For 9 crystals of two elements, we calculated the volume per atom and shear modulus with LDA as implemented in GPAW.

| crystal | structure | volume per atom (Å³) | shear modulus (GPa) |
|---|---|---|---|
| SrB6 | Pm-3m | 10.1 | 118 |
| SiC | wurtzite | 10.2 | 190 |
| HfO2 | rutile | 12.2 | 107 |
| TaRh3 | Cu3Au type | 14.0 | 178 |
| Li5Mg3 | Cmmm | 19.0 | 12 |
| HfSe2 | CdI2 type | 23.2 | 28 |
| PbS | NiAs type | 25.2 | 27 |
| InAs | wurtzite | 27.2 | 28 |
| LaAs | zinc blende | 37.0 | 2 |

Crystals with a larger volume per atom tend to have a lower shear modulus. InAs and Li5Mg3 run against this tendency. InAs has the larger volume per atom of the two (27.2 Å³ against 19.0 Å³), yet its shear modulus is higher (28 GPa against 12 GPa).